# Young's modulus, elastic constant C13 and elastic constant C33 of crystals of three elements: calculated values

For 15 crystals of three elements, the Young's modulus, elastic constant C13 and elastic constant C33 were calculated with PET-OMat-S, using UPET. The results are collected in the following table.

| crystal | structure | Young's modulus (GPa) | C13 (GPa) | C33 (GPa) |
|---|---|---|---|---|
| TiMo3N4 | P-6m2 | 507 | 181 | 683 |
| MnFe2Pt9 | P4/mmm | 208 | 163 | 268 |
| TaCu2Ru | P4/mmm | 185 | 148 | 240 |
| VFeO3 | R32 | 180 | 128 | 253 |
| TiTa2N3 | P-6 | 401 | 126 | 582 |
| FeCo2Au4 | R-3m | 78 | 109 | 213 |
| Zr2TaSi2 | P4/mbm | 237 | 98 | 223 |
| Ni2Cu3Ag3 | P-6m2 | 66 | 60 | 207 |
| MgTiSe3 | R-3 | 63 | 37 | 85 |
| AlBSb2 | R3m | 92 | 36 | 150 |
| CrTeO6 | P4mm | 115 | 29 | 239 |
| ScAlBi2 | R3m | 18 | 28 | 67 |
| Zn3Te2S | P3m1 | 62 | 25 | 97 |
| SrSbH | R3m | 36 | 20 | 38 |
| CdSnSb2 | P3m1 | 33 | 18 | 60 |

Among the crystals of the table, TiMo3N4 had the highest Young's modulus, at 507 GPa, and ScAlBi2 the lowest, at 18 GPa. In most cases, a crystal with a higher Young's modulus than another also had a higher elastic constant C33. This did not hold for Zr2TaSi2 and VFeO3. The Young's modulus of Zr2TaSi2 was higher (237 GPa against 180 GPa), while its elastic constant C33 was lower (223 GPa against 253 GPa). The mean Young's modulus was 324 GPa for the 3 crystals that contain titanium and 109 GPa for the others.